Calculations with HSE06 in the unnamed code give the net spin moments per atom of the 9 crystals with the Heusler structure shown in the table. Note on the columns: the mean atomic mass is obtained from the formula, not from the calculations.

| crystal | net moment per atom (μB) | mean atomic mass (u) |
|---|---|---|
| Al2CoNi | 0.36 | 42.9 |
| MnAlNi2 | 1.49 | 49.8 |
| MnAlCo2 | 1.82 | 49.9 |
| AlFeCo2 | 1.26 | 50.2 |
| CrCo2Ge | 1.02 | 60.6 |
| MnCo2Ge | 1.35 | 61.4 |
| FeCo2Ge | 1.50 | 61.6 |
| AlFe2Sn | 1.15 | 64.3 |
| MnGaRu2 | 0.00 | 81.7 |

Within this set, the net spin moment per atom does not follow the mean atomic mass in any clear way. The largest net spin moment per atom in the table belongs to MnAlCo2, with 1.82 μB. The smallest belongs to MnGaRu2, with 0.00 μB.